This table contains calculated values of maximum zone-centre phonon frequency without LO shift, elastic constant C44 and bulk modulus for 21 crystals that contain oxygen. All calculations were done in UPET 0.3.1 using PET-OMat-S.

| crystal | structure | max. phonon at Γ, no LO shift (cm⁻¹) | C44 (GPa) | bulk modulus (GPa) |
|---|---|---|---|---|
| Li2TaZnO4 | P-6m2 | 776.66 | 65.12 | 119.3 |
| Al2MoO6 | P-31m | 792.91 | 198.84 | 227.0 |
| OsO3 | ReO3 type | 723.68 | 69.38 | 226.4 |
| MoO3 | ReO3 type | 522.50 | 66.66 | 192.8 |
| Na3BiO4 | I-42m | 593.06 | 24.93 | 40.5 |
| VGaPb2O6 | P4/mmm | 646.10 | 83.63 | 152.5 |
| ScAl2BiO6 | R3 | 696.19 | 80.13 | 159.2 |
| Sr2MnCoO6 | P4/mmm | 486.00 | 87.41 | 121.7 |
| ScBBi2O6 | R3 | 1087.87 | 18.55 | 68.2 |
| LiLaSb2O7 | I-4m2 | 797.47 | 34.24 | 70.5 |
| YFeBi2O6 | R3 | 601.34 | 35.16 | 91.5 |
| Sc2AlFeO6 | R3 | 646.42 | 86.88 | 178.0 |
| LaLuO3 | P-6m2 | 607.11 | 19.17 | 103.8 |
| Ca2MnCuO6 | P4/mmm | 615.39 | 57.85 | 135.4 |
| Sr3VMnO8 | R3m | 864.03 | 26.45 | 77.0 |
| Mg4ZnCdO6 | P-3m1 | 619.45 | 57.37 | 144.1 |
| Cd2GePbO6 | R3 | 595.00 | 54.06 | 126.7 |
| MnZn3Cd2O6 | P3m1 | 541.51 | 27.08 | 106.4 |
| HfNiO3 | R-3 | 653.94 | 76.89 | 162.7 |
| Re2MoO9 | P4/mmm | 746.53 | 73.83 | 222.8 |
| LiZnAsO4 | I-4 | 767.15 | 36.04 | 54.4 |

The maximum zone-centre phonon frequency without LO shift is highest for ScBBi2O6 (1087.87 cm⁻¹) and lowest for Sr2MnCoO6 (486.00 cm⁻¹). A clear trend of the maximum zone-centre phonon frequency without LO shift with the elastic constant C44 is not found for these crystals.